# Table of mean nearest-neighbour distance and surface energy for films with (11-20) faces

Here is a table of 10 films with (11-20) faces with their mean nearest-neighbour distance and surface energy, all calculated with PET-MAD-S 1.6 in UPET 0.3.1.

\begin{tabular}{lrrrr}
\hline
crystal & crystal structure & film & mean nearest-neighbour distance (Å) & surface energy (J/m²) \\
\hline
IrRu(11-20) & WC type & 8.1 Å & 2.58 & 3.333 \\
TaN(11-20) & WC type & 7.4 Å & 2.14 & 3.327 \\
NbN(11-20) & WC type & 8.8 Å & 2.16 & 3.312 \\
ScP(11-20) & P6\_3/mmc & 7.4 Å & 2.57 & 1.472 \\
AlCu(11-20) & R-3m & 9.7 Å & 2.53 & 1.392 \\
ZnGeN2(11-20) & R3m & 8.0 Å & 1.84 & 1.377 \\
AlCuAg(11-20) & R3m & 5.7 Å & 2.50 & 1.191 \\
Ag(11-20) & P6\_3/mmc & 8.6 Å & 2.82 & 1.087 \\
GeSnC2(11-20) & R3m & 3.4 Å & 1.73 & 0.803 \\
GaInBi2(11-20) & R-3m & 6.4 Å & 2.90 & 0.339 \\
\hline
\end{tabular}

In this table there is no clear relation between the surface energy and the mean nearest-neighbour distance. A similar surface energy does not mean a similar mean nearest-neighbour distance. AlCu(11-20) has 1.392 J/m² and ZnGeN2(11-20) has 1.377 J/m², yet the mean nearest-neighbour distances are 2.53 Å and 1.84 Å. The mean nearest-neighbour distance is largest for GaInBi2(11-20), with 2.90 Å, and smallest for GeSnC2(11-20), with 1.73 Å.